This table holds calculated density, mean nearest-neighbour distance and lattice thermal conductivity at 300 K for 7 crystals with the rock-salt structure. The method is PET-OMAD-S+D3(BJ), and the program is UPET 0.3.1.

| crystal | density (g/cm³) | mean nearest-neighbour distance (Å) | lattice thermal conductivity at 300 K (W/(m K)) |
|---|---|---|---|
| MgO | 3.66 | 2.09 | 60.1 |
| ZnO | 7.10 | 2.12 | 9.7 |
| MgS | 2.80 | 2.56 | 25.3 |
| MgSe | 4.42 | 2.69 | 14.2 |
| NaCl | 2.33 | 2.75 | 7.3 |
| BaTe | 5.50 | 3.42 | 9.0 |
| SrO | 5.27 | 2.54 | 14.2 |

Crystals with a higher lattice thermal conductivity at 300 K mostly have a smaller mean nearest-neighbour distance. Compare MgS with ZnO. With 25.3 W/(m K), MgS has the higher lattice thermal conductivity at 300 K (against 9.7 W/(m K)), yet its mean nearest-neighbour distance of 2.56 Å is larger than the 2.12 Å of ZnO. The lattice thermal conductivity at 300 K is highest for MgO, at 60.1 W/(m K), and lowest for NaCl, at 7.3 W/(m K).